The table summarizes the Poisson's ratio, c-axis product of resistivity and mean free path and c-axis Drude plasma energy computed for 10 crystals that contain carbon, using the r2SCAN method as implemented in the unnamed code.

```json
[
  {"crystal": "HfTiCN", "structure": "P4/mmm", "Poisson's ratio": 0.1987, "c-axis product of resistivity and mean free path (×10⁻¹⁶ Ω m²)": 9.86, "c-axis Drude plasma energy (eV)": 6.1},
  {"crystal": "ZrHf2CN2", "structure": "P3m1", "Poisson's ratio": 0.2149, "c-axis product of resistivity and mean free path (×10⁻¹⁶ Ω m²)": 12.16, "c-axis Drude plasma energy (eV)": 6.0},
  {"crystal": "ZrV2C3", "structure": "I4/mmm", "Poisson's ratio": 0.2163, "c-axis product of resistivity and mean free path (×10⁻¹⁶ Ω m²)": 8.33, "c-axis Drude plasma energy (eV)": 5.1},
  {"crystal": "Hf2TiCN2", "structure": "P3m1", "Poisson's ratio": 0.2148, "c-axis product of resistivity and mean free path (×10⁻¹⁶ Ω m²)": 14.29, "c-axis Drude plasma energy (eV)": 4.9},
  {"crystal": "ZrHfC2", "structure": "P4/mmm", "Poisson's ratio": 0.1949, "c-axis product of resistivity and mean free path (×10⁻¹⁶ Ω m²)": 29.44, "c-axis Drude plasma energy (eV)": 3.4},
  {"crystal": "W2MoC3", "structure": "P-6m2", "Poisson's ratio": 0.2124, "c-axis product of resistivity and mean free path (×10⁻¹⁶ Ω m²)": 27.94, "c-axis Drude plasma energy (eV)": 3.2},
  {"crystal": "Zr2MoC2N", "structure": "P3m1", "Poisson's ratio": 0.2382, "c-axis product of resistivity and mean free path (×10⁻¹⁶ Ω m²)": 33.42, "c-axis Drude plasma energy (eV)": 2.3},
  {"crystal": "NbW2C3", "structure": "P-6m2", "Poisson's ratio": 0.2426, "c-axis product of resistivity and mean free path (×10⁻¹⁶ Ω m²)": 39.79, "c-axis Drude plasma energy (eV)": 2.0},
  {"crystal": "NbAlC2", "structure": "P3m1", "Poisson's ratio": 0.3177, "c-axis product of resistivity and mean free path (×10⁻¹⁶ Ω m²)": 74.74, "c-axis Drude plasma energy (eV)": 1.9},
  {"crystal": "Ti2AsC", "structure": "R-3m", "Poisson's ratio": 0.2888, "c-axis product of resistivity and mean free path (×10⁻¹⁶ Ω m²)": 68.03, "c-axis Drude plasma energy (eV)": 1.7}
]
```

In most cases, the Poisson's ratio is lower where the c-axis Drude plasma energy is higher. One counterexample is found in ZrHf2CN2, whose c-axis Drude plasma energy is higher than that of ZrHfC2 (6.0 eV against 3.4 eV) while its Poisson's ratio is higher (0.2149 against 0.1949). Among the crystals listed, NbAlC2 exhibits the highest Poisson's ratio, at 0.3177, while ZrHfC2 exhibits the lowest, at 0.1949. The 4 crystals that contain hafnium show a mean Poisson's ratio of 0.2058, compared with 0.2527 for the remaining ones.